For 10 crystals of space group Pnma that contain oxygen, the band gap, density and formation energy were calculated with PBE in VASP 6.6.1. The results are given below. The mean atomic mass is computed from the formula and is not an output of the calculations.

| crystal | mean atomic mass (u) | band gap (eV) | density (g/cm³) | formation energy (eV/atom) |
|---|---|---|---|---|
| Ir2O3 | 86.49 | 0.0 | 9.7 | -0.1682 |
| LaYO3 | 55.16 | 4.4 | 5.9 | -3.5071 |
| SrZrO3 | 45.37 | 3.7 | 5.3 | -3.3202 |
| GaHO2 | 25.68 | 3.2 | 5.0 | -1.5502 |
| ZnSeO4 | 34.72 | 2.1 | 4.4 | -0.8952 |
| Al2O3 | 20.39 | 4.3 | 4.0 | -2.7418 |
| MgAl2O4 | 20.32 | 4.7 | 3.6 | -2.8472 |
| BeAl2O4 | 18.14 | 6.1 | 3.6 | -2.9657 |
| LiFePO4 | 22.54 | 0.3 | 3.5 | -1.9583 |
| CaCO3 | 20.02 | 4.7 | 2.6 | -2.2947 |

The band gap mostly decreases as the formation energy increases, with some exceptions. Compare CaCO3 and SrZrO3: the formation energy is -2.2947 eV/atom for CaCO3 and -3.3202 eV/atom for SrZrO3, so CaCO3 has the higher formation energy. Its band gap is nevertheless larger, at 4.7 eV against 3.7 eV. The formation energy ranges from -3.5071 eV/atom for LaYO3 to -0.1682 eV/atom for Ir2O3.